Overview of crystals with the half-Heusler structure with calculated elastic constant C11, transverse speed of sound, density and volume per atom

The table lists the elastic constant C11, transverse speed of sound, density and volume per atom of 10 crystals with the half-Heusler structure, calculated with HSE06 in VASP 6.6.1.

| crystal | C11 (GPa) | transverse speed of sound (km/s) | density (g/cm³) | volume per atom (Å³) |
|---|---|---|---|---|
| TiIrSb | 267.58 | 2.706 | 10.6 | 19.0 |
| NbCoSi | 386.57 | 4.233 | 7.0 | 14.3 |
| NbRuP | 312.27 | 3.320 | 7.7 | 16.1 |
| TaIrSi | 337.58 | 2.795 | 13.0 | 17.1 |
| NbCoGe | 362.83 | 3.715 | 8.3 | 14.9 |
| TaIrSn | 312.27 | 2.542 | 13.9 | 19.6 |
| TaIrGe | 312.07 | 2.585 | 13.9 | 17.7 |
| LiMgAs | 102.15 | 3.637 | 3.0 | 19.5 |
| NbRuBi | 272.85 | 2.329 | 11.1 | 20.2 |
| HfIrSb | 280.29 | 2.531 | 13.3 | 20.5 |

The highest transverse speed of sound belongs to NbCoSi (4.233 km/s), the lowest to NbRuBi (2.329 km/s). Crystals with a larger volume per atom mostly have a lower transverse speed of sound. LiMgAs departs from this tendency: its volume per atom is larger than that of TaIrSi (19.5 Å³ against 17.1 Å³), yet its transverse speed of sound is higher (3.637 km/s against 2.795 km/s). TaIrSn and LiMgAs have nearly the same volume per atom (19.6 Å³ and 19.5 Å³) but clearly different values of the transverse speed of sound (2.542 km/s and 3.637 km/s). With only one element exchanged down its group, the transverse speed of sound drops step by step: TaIrSi 2.795 km/s, TaIrGe 2.585 km/s, TaIrSn 2.542 km/s. Among the 5 crystals that contain iridium, the mean transverse speed of sound is 2.632 km/s, against 3.447 km/s for all other entries.